Calculations with PET-OMat-S in UPET provide the Poisson's ratio, elastic constant C33, elastic constant C11 and elastic constant C44 of the 12 crystals of space group P3m1 that contain germanium gathered in the table below.

| crystal | Poisson's ratio | C33 (GPa) | C11 (GPa) | C44 (GPa) |
|---|---|---|---|---|
| Ge11Pb5 | 0.2816 | 84 | 71 | 20 |
| SiGe4Sn | 0.2256 | 118 | 104 | 33 |
| NiPtGe | 0.3844 | 136 | 240 | 33 |
| CdGeAsN | 0.3030 | 139 | 121 | 18 |
| Co6Pt2SiGe3 | 0.4108 | 142 | 256 | 38 |
| ZrSiGe2 | 0.3903 | 182 | 74 | 45 |
| ZrGeSnC | 0.3278 | 198 | 121 | 26 |
| Si14GeC | 0.2326 | 211 | 161 | 50 |
| Ni3PtSiGe | 0.3838 | 238 | 286 | 46 |
| Ge2PbC3 | 0.2082 | 308 | 267 | 83 |
| CoNi3SiGe | 0.3697 | 310 | 314 | 52 |
| Ni2Ru2SiGe | 0.3769 | 319 | 337 | 60 |

The Poisson's ratios range from 0.2082 for Ge2PbC3 up to 0.4108 for Co6Pt2SiGe3. If one sets the Poisson's ratio against the elastic constant C11, no consistent pattern emerges for these crystals. Averaged over the 3 crystals that contain platinum, the Poisson's ratio comes to 0.3930, compared with 0.3017 for the remainder.